The table below lists the elastic constant C44, elastic constant C33, elastic constant C11 and Young's modulus of 9 crystals of space group P3m1 that contain oxygen, all calculated with MACE-MPA-0 in MACE.

```json
[
  {"crystal": "ZnCd2HgO4", "C44 (GPa)": 13, "C33 (GPa)": 161.6, "C11 (GPa)": 107.94, "Young's modulus (GPa)": 49.20},
  {"crystal": "MgCd3O4", "C44 (GPa)": 20, "C33 (GPa)": 147.1, "C11 (GPa)": 115.35, "Young's modulus (GPa)": 61.92},
  {"crystal": "MgCdO2", "C44 (GPa)": 24, "C33 (GPa)": 175.9, "C11 (GPa)": 128.95, "Young's modulus (GPa)": 81.80},
  {"crystal": "LaGdTeO2", "C44 (GPa)": 52, "C33 (GPa)": 155.0, "C11 (GPa)": 130.62, "Young's modulus (GPa)": 109.67},
  {"crystal": "Mg3CdO4", "C44 (GPa)": 32, "C33 (GPa)": 159.7, "C11 (GPa)": 150.50, "Young's modulus (GPa)": 95.97},
  {"crystal": "LaGdSeO2", "C44 (GPa)": 59, "C33 (GPa)": 183.2, "C11 (GPa)": 152.10, "Young's modulus (GPa)": 127.96},
  {"crystal": "LaGdSO2", "C44 (GPa)": 63, "C33 (GPa)": 178.2, "C11 (GPa)": 166.75, "Young's modulus (GPa)": 137.10},
  {"crystal": "HfTa3C2O2", "C44 (GPa)": 47, "C33 (GPa)": 288.6, "C11 (GPa)": 370.00, "Young's modulus (GPa)": 189.83},
  {"crystal": "ZrHfTaO6", "C44 (GPa)": 161, "C33 (GPa)": 326.6, "C11 (GPa)": 387.41, "Young's modulus (GPa)": 247.42}
]
```

Where the elastic constant C11 is higher, the Young's modulus is usually higher too. One pair that goes against it is Mg3CdO4 and LaGdTeO2. Although Mg3CdO4 has the higher elastic constant C11, 150.50 GPa compared with 130.62 GPa, its Young's modulus of 95.97 GPa is lower than the 109.67 GPa of LaGdTeO2. Averaged over the 4 crystals that contain cadmium, the Young's modulus comes to 72.22 GPa. For the others it is 162.40 GPa. These results say nothing about whether each crystal can be made. Some of them have so far existed only on paper.